Computed density of states near the Fermi level and work function of films that contain ruthenium

The values of density of states near the Fermi level and work function below were calculated, not measured. They cover 9 films that contain ruthenium and were obtained with PBE in SIESTA.

| crystal | crystal structure | film | DOS within 0.2 eV of the Fermi level (states/eV per atom) | work function (eV) |
|---|---|---|---|---|
| Co2IrRuSi4(100) | – | 9 Å, Ir at the surface | 0.7 | 4.55 |
| ZrNiRuSi2(100) | I-4m2 | 7.7 Å | 0.8 | 4.25 |
| TaRuN(100) | P4/nmm | 6.0 Å | 0.8 | 3.93 |
| YRuBi(110) | half-Heusler | 7.1 Å | 1.0 | 3.23 |
| ScAlRu2(110) | – | 9 Å, Al at the surface | 1.0 | 4.40 |
| NbRu3(111) | Cu3Au type | 9.0 Å | 1.1 | 4.35 |
| IrRu(110) | P4/mmm | 11.4 Å | 1.3 | 4.86 |
| FeRu(110) | CsCl type | 6.3 Å | 1.4 | 4.64 |
| RhRu(11-20) | R-3m | 8.1 Å | 1.5 | 4.12 |

IrRu(110) has the largest work function in the table, at 4.86 eV. YRuBi(110) has the smallest, at 3.23 eV. Between the work function and the density of states near the Fermi level, this table shows no clear connection.